### A data brief on crystals of two elements: band gap and volume per atom

We calculated the band gap and volume per atom of 10 crystals of two elements with revPBE, using VASP. The results are summarized in the table.

| crystal | band gap (eV) | volume per atom (Å³) |
|---|---|---|
| BiTe (rock salt) | 0.0 | 35.18 |
| AgRh (WC type) | 0.0 | 16.12 |
| PbO2 (fluorite) | 0.0 | 13.48 |
| HgTe (I-4m2) | 0.0 | 29.60 |
| NiSi2 (fluorite) | 0.0 | 13.65 |
| SnSe (rock salt) | 0.4 | 28.46 |
| CdTe (zinc blende) | 0.6 | 37.50 |
| CdS (zinc blende) | 1.1 | 26.92 |
| GaP (zinc blende) | 1.5 | 21.25 |
| CdF2 (fluorite) | 2.9 | 14.29 |

In this table, the band gap and the volume per atom show no clear relation to each other.